For 12 crystals of space group I-4m2, the mean nearest-neighbour distance and density were calculated with PBE using VASP 6.6.1, and the results are collected in the following table. The mean atomic mass given in the table is not a calculated result but follows directly from the chemical formula.

```
crystal       mean nearest-neighbour distance (Å)  mean atomic mass (u)  density (g/cm³)
Hf2TiNbO8                                   2.154                  52.1             8.30
PbSb2Te4                                    3.071                 137.3             6.43
YAgSO                                       2.489                  61.2             5.55
ScAl2Ga4InN8                                1.961                  37.8             5.09
ScGeSbTe4                                   2.960                 107.1             5.70
Ti4SeC                                      2.178                  47.1             4.64
Sc2AlInN4                                   2.145                  36.0             5.29
Ga5As3P2                                    2.440                  63.5             4.68
ScInGeTe4                                   2.950                 106.1             5.72
HfVO4                                       1.969                  48.9             6.45
TiCu2PbO4                                   2.103                  55.8             6.99
Cs5SrCaP3                                   3.467                  88.5             3.75
```

On the whole, the mean atomic mass follows the mean nearest-neighbour distance, with crystals of larger mean nearest-neighbour distance mostly showing a higher mean atomic mass. The trend does not hold for every pair. For Ti4SeC the mean nearest-neighbour distance is 2.178 Å, larger than the 2.103 Å of TiCu2PbO4, but the mean atomic mass of Ti4SeC is 47.1 u, which is lower than the 55.8 u found for TiCu2PbO4. The mean nearest-neighbour distance ranges from 1.961 Å for ScAl2Ga4InN8 to 3.467 Å for Cs5SrCaP3.